Below are 8 crystals with the cubic Laves structure. The lattice parameter a and Poisson's ratio in the table come from PET-MAD-S 1.6 calculations run in UPET.

```
crystal   a (Å)  Poisson's ratio
Au2Pb    8.0622           0.4335
SrPd2    7.8571           0.3544
SrPt2    7.8243           0.2741
CaPd2    7.6924           0.3466
LaRh2    7.6672           0.3545
TaNb2    7.6141           0.3881
ZrV2     7.3777           0.3721
NbZn2    7.0816           0.2746
```

SrPt2 sits at the low end with a Poisson's ratio of 0.2741, and Au2Pb at the high end with 0.4335. I could not find a consistent link between the lattice parameter a and the Poisson's ratio in these data. Compare SrPd2 and SrPt2: almost equal in lattice parameter a (7.8571 Å vs. 7.8243 Å), yet the Poisson's ratio differs clearly (0.3544 vs. 0.2741).